### Calculated maximum atomic spin moment and density of states near the Fermi level for point defects in crystals that contain silicon

Below are the maximum atomic spin moment and density of states near the Fermi level of 9 point defects in crystals that contain silicon. Each value comes from a PBEsol calculation carried out in VASP.

```
crystal      crystal structure                                                             defect  max. spin moment of an atom (μB)  DOS within 0.4 eV of the Fermi level (states/eV per atom)
MnFe2Si                Heusler                                         Ru-doped, cell of 32 atoms                               2.4                                                      0.798
CoRuSi                   P-62m                                                           11.1% Ni                               1.2                                                      1.066
CeCoSi                  P4/nmm                                Ce-on-Co antisite, cell of 24 atoms                               0.4                                                      2.152
ZnRu2Si                 P4/mmm                                                           12.5% Fe                               2.0                                                      0.726
MnCo2Si                Heusler                                         Zn-doped, cell of 32 atoms                               2.9                                                      0.402
ZrTiCoSi2                I-4m2                                         Hf-doped, cell of 25 atoms                               0.6                                                      0.854
Fe2SiGe                  P-6m2                                         As-doped, cell of 36 atoms                               1.2                                                      0.825
LaMnSi2                   Cmcm  Ba-doped, −1% biaxial strain in the (010) plane, cell of 32 atoms                               1.9                                                      0.511
Ni2Pd2SiGe3                 Pm                      25% Mn, +3% biaxial strain in the (001) plane                               2.3                                                      0.392
```

Crystals with a larger maximum atomic spin moment tend to have a lower density of states near the Fermi level. One exception is Ru-doped MnFe2Si, which has a larger maximum atomic spin moment than Ba-doped LaMnSi2 (2.4 μB against 1.9 μB) but a higher density of states near the Fermi level (0.798 states/eV per atom against 0.511 states/eV per atom). The 3 crystals that contain manganese have a mean maximum atomic spin moment of 2.4 μB, against 1.3 μB for the others.